## Table of density of states near the Fermi level and Fermi velocity for elemental crystals

This memo covers 18 elemental crystals. For each one the table gives the density of states near the Fermi level and Fermi velocity, calculated with RPBE in PySCF. I did not relax the structures in this step. They had been relaxed with PBEsol beforehand.

```
crystal  structure  DOS within 0.2 eV of the Fermi level (states/eV per atom)  mean Fermi velocity (×10⁵ m/s)
Ni             bcc                                                      1.495                            2.91
Ag        P6_3/mmc                                                      0.268                           13.82
Pt             fcc                                                      1.772                            4.30
Y              fcc                                                      1.456                            3.75
Co             fcc                                                      1.092                            3.97
Ag             hcp                                                      0.272                           13.72
Cr             bcc                                                      0.697                            5.77
Sn        I4_1/amd                                                      0.459                           13.12
Cu        P6_3/mmc                                                      0.307                            9.78
Ta             bcc                                                      1.288                            6.14
Ta          P6/mmm                                                      1.051                            4.46
Nb             bcc                                                      1.471                            5.76
W              bcc                                                      0.446                            8.17
Ni             fcc                                                      1.547                            3.02
Pd             fcc                                                      2.110                            2.90
Pr             fcc                                                      6.739                            1.24
Mo             bcc                                                      0.604                            8.18
Ta             fcc                                                      1.158                            5.84
```

I see a tendency for the density of states near the Fermi level to run against the Fermi velocity: where the Fermi velocity is higher, the density of states near the Fermi level is mostly lower. One exception is Ta (bcc): its Fermi velocity is higher than that of Ta (P6/mmm) (6.14 ×10⁵ m/s against 4.46 ×10⁵ m/s), yet its density of states near the Fermi level is higher (1.288 states/eV per atom against 1.051 states/eV per atom). Nb and Co do not follow the tendency either. With 5.76 ×10⁵ m/s against 3.97 ×10⁵ m/s, Nb has the higher Fermi velocity, but its density of states near the Fermi level is higher, at 1.471 states/eV per atom compared with 1.092 states/eV per atom for Co.